### Crystals of three elements: minimum direct gaps

We ran G0W0@PBE calculations in VASP for 10 crystals of three elements and report their minimum direct gaps in the following table. The geometries used here come from an earlier relaxation with PBEsol. Unlike the other columns, the mean atomic mass is simply worked out from the formula.

| crystal | mean atomic mass (u) | minimum direct gap (eV) |
|---|---|---|
| HfNiPb (half-Heusler) | 148 | 1.839 |
| MgPbS2 (Pmmn) | 74 | 2.088 |
| SrZrO3 (cubic perovskite) | 45 | 5.298 |
| LiAlF4 (Cmmm) | 18 | 12.130 |
| NaAgCl2 (P4/mmm) | 50 | 5.297 |
| CsPbI3 (P4/mbm) | 144 | 2.091 |
| AlInP2 (R3m) | 51 | 2.377 |
| Pb2TeS (P3m1) | 144 | 0.412 |
| MgHgTe2 (R3m) | 120 | 0.834 |
| Cs3I2Br (I4/mmm) | 122 | 6.173 |

LiAlF4 has the largest minimum direct gap in the table, 12.130 eV, and Pb2TeS the smallest, 0.412 eV. As a rule, the mean atomic mass tends to be lower where the minimum direct gap is larger. Compare Cs3I2Br and AlInP2: Cs3I2Br has a larger minimum direct gap, 6.173 eV against 2.377 eV, and still its mean atomic mass of 122 u is higher than the 51 u of AlInP2. The minimum direct gap barely separates MgPbS2 and CsPbI3, at 2.088 eV and 2.091 eV. The mean atomic mass does: 74 u against 144 u.